Defect formation energy and gap between filled and empty levels of point defects in crystals that contain potassium

The table lists the defect formation energy and gap between filled and empty levels of 8 point defects in crystals that contain potassium, calculated with PBEsol in VASP.

```
crystal   crystal structure                                                                      defect  defect formation energy (eV)  gap between filled and empty levels (eV)
K4Br2O               I4/mmm                                                 O vacancy, cell of 34 atoms                           4.4                                     0.206
KLiTe                P4/nmm  Te interstitial, +1.5% biaxial strain in the (001) plane, cell of 25 atoms                           1.5                                     1.535
KCu3O2                 R-3m                                           Cu interstitial, cell of 25 atoms                           1.2                                     0.000
KCdSb                P4/nmm                                                 K vacancy, cell of 23 atoms                           1.6                                     0.000
KTaO3      cubic perovskite                                                 K vacancy, cell of 34 atoms                           4.5                                     0.000
KNa4Cl5                Immm                                            H interstitial, cell of 31 atoms                           2.3                                     1.866
K2TaNbO6             P4/mmm                                            H interstitial, cell of 41 atoms                           3.0                                     0.000
K2PtCl6               Fm-3m                                                Cl vacancy, cell of 35 atoms                           1.7                                     0.519
```

In this table, no clear link between the defect formation energy and the gap between filled and empty levels can be seen. Of all the crystals listed, the K vacancy in KTaO3 has the highest defect formation energy (4.5 eV) and the Cu interstitial in KCu3O2 the lowest (1.2 eV).